**Point defects in crystals that contain carbon: defect formation energy and density of states near the Fermi level**

I ran PBE calculations in GPAW for 9 point defects in crystals that contain carbon, and the table collects the resulting defect formation energy and density of states near the Fermi level.

| crystal | crystal structure | defect | defect formation energy (eV) | DOS within 0.4 eV of the Fermi level (states/eV per atom) |
|---|---|---|---|---|
| Si2GeC | Cm | Si-on-C antisite, +2% biaxial strain in the (10-10) plane, cell of 32 atoms | -1.15 | 0.19 |
| Si7C3 | R3m | C vacancy (site 3 of 3), cell of 29 atoms | -0.90 | 0.20 |
| Si4Ge3C | P-43m | Si-on-Ge antisite, cell of 32 atoms | -0.14 | 0.09 |
| Hf6AlSiC4 | P-6m2 | Si interstitial, cell of 37 atoms | 0.10 | 0.25 |
| TaC | P3m1 | Ta interstitial, cell of 31 atoms | 1.38 | 0.38 |
| TaSiC2 | P6_3mc | C interstitial, cell of 33 atoms | 2.23 | 0.35 |
| Ta4C3 | R3m | Ta vacancy (site 2 of 4), cell of 27 atoms | 3.34 | 0.44 |
| HfTa4C5 | Immm | C interstitial, cell of 31 atoms | 4.84 | 0.28 |
| ZrHfC2 | R-3m | Hf vacancy, +1% biaxial strain in the (0001) plane, cell of 31 atoms | 9.44 | 0.30 |

The defect formation energy and the density of states near the Fermi level broadly move together here. A higher defect formation energy usually means a higher density of states near the Fermi level, though not in every case. The C interstitial in HfTa4C5 and the Ta interstitial in TaC are a case where the trend breaks. Although the C interstitial in HfTa4C5 has the higher defect formation energy, at 4.84 eV versus 1.38 eV, its density of states near the Fermi level is lower, at 0.28 states/eV per atom versus 0.38 states/eV per atom. At the top end of the density of states near the Fermi level column sits the Ta vacancy in Ta4C3 with 0.44 states/eV per atom. At the bottom end sits the Si-on-Ge antisite in Si4Ge3C with 0.09 states/eV per atom. If you take only the 4 crystals that contain tantalum, their mean density of states near the Fermi level is 0.36 states/eV per atom. For the others it is 0.21 states/eV per atom. The energies given are for neutral defects, taking the pure elements as the source and sink of atoms.